# Computed formation energy, volume per atom and density for a set of crystals that contain copper

For 10 crystals that contain copper, we report the formation energy, volume per atom and density as obtained from calculations with PET-OMat-S+D3(BJ), run in UPET 0.3.1. The mean atomic mass in the table is not a result of the calculations but follows directly from the chemical formula.

| crystal | structure | mean atomic mass (u) | formation energy (eV/atom) | volume per atom (Å³) | density (g/cm³) |
|---|---|---|---|---|---|
| AlGaCu2S4 | I-4 | 44.00 | -0.761 | 18.2 | 4.01 |
| AlGaCu2Te4 | I-4 | 91.77 | -0.230 | 26.9 | 5.67 |
| Ga5CuSe8 | P-42m | 74.57 | -0.531 | 23.4 | 5.28 |
| MgCdCu4Si2Se8 | Pm | 67.43 | -0.410 | 21.8 | 5.13 |
| Cu2GePbSe4 | I-4 | 90.35 | -0.152 | 25.0 | 6.00 |
| LuCuIN | P3m1 | 94.86 | -0.944 | 19.4 | 8.13 |
| TaCu3Te3Se | R3m | 104.17 | -0.231 | 23.8 | 7.26 |
| TaCu3TeSe3 | R3m | 92.01 | -0.357 | 22.3 | 6.85 |
| AlGaCu2Se4 | I-4 | 67.46 | -0.496 | 21.5 | 5.21 |
| Cu5AgCl6 | P3m1 | 53.19 | -0.505 | 19.7 | 4.48 |

The formation energy ranges from -0.944 eV/atom for LuCuIN up to -0.152 eV/atom for Cu2GePbSe4. Across the table, crystals with a higher formation energy tend to have a larger volume per atom as well, although the trend is not strict. One departure from this trend is MgCdCu4Si2Se8: its formation energy of -0.410 eV/atom is higher than that of Ga5CuSe8 (-0.531 eV/atom), yet its volume per atom, 21.8 Å³, is smaller than the 23.4 Å³ of Ga5CuSe8.